Listed here are 6 crystals that contain gallium together with their longitudinal speed of sound, Poisson's ratio and mean nearest-neighbour distance, which were computed with PBE using SIESTA 5.4.2. The mean atomic mass is fixed by the formula of each crystal and is therefore not a calculated quantity.

```
crystal	structure	longitudinal speed of sound (km/s)	Poisson's ratio	mean nearest-neighbour distance (Å)	mean atomic mass (u)
GaN	wurtzite	7.191	0.25	1.9731	41.9
Mg3GaN	Pm-3m	6.639	0.21	2.3444	31.3
Al2GaBAs4	P-42m	5.743	0.23	2.2998	54.3
Mg3GaAs	Pm-3m	4.260	0.33	2.7336	43.5
Na6ZnGa2	R-3m	3.339	0.31	2.9230	38.1
Ga2HgSe4	I-4	3.125	0.28	2.5139	93.7
```

In general, a higher longitudinal speed of sound goes along with a smaller mean nearest-neighbour distance in this set. This is not without exceptions. Mg3GaN, whose longitudinal speed of sound of 6.639 km/s is higher than that of Al2GaBAs4 (5.743 km/s), has a mean nearest-neighbour distance of 2.3444 Å, which is larger than the 2.2998 Å of Al2GaBAs4.